Single layers and their mean nearest-neighbour distance and in-plane Young's modulus

This page gathers mean nearest-neighbour distance and in-plane Young's modulus for 8 single layers. None of these numbers are measured. They come from PET-OMat-S calculations run in UPET.

| crystal | mean nearest-neighbour distance (Å) | in-plane Young's modulus (N/m) |
|---|---|---|
| ZrO2 | 2.126 | 146 |
| NbFeSe4 | 2.463 | 56 |
| HfTiS4 | 2.467 | 75 |
| TiSn3SeS7 | 2.522 | 57 |
| ZrS2 | 2.574 | 69 |
| ZrWSe4 | 2.590 | 64 |
| GeTe | 2.737 | 28 |
| SnPbBr4 | 3.042 | 14 |

The in-plane Young's modulus ranges from 14 N/m for SnPbBr4 up to 146 N/m for ZrO2. Crystals with a larger mean nearest-neighbour distance tend to have a lower in-plane Young's modulus, though not in every case. The tendency does not hold for ZrS2 and NbFeSe4. The mean nearest-neighbour distance of ZrS2 is 2.574 Å and that of NbFeSe4 is 2.463 Å, but the in-plane Young's modulus of ZrS2 (69 N/m) is higher than that of NbFeSe4 (56 N/m). The mean in-plane Young's modulus is 93 N/m for the 3 crystals that contain zirconium and 46 N/m for all others.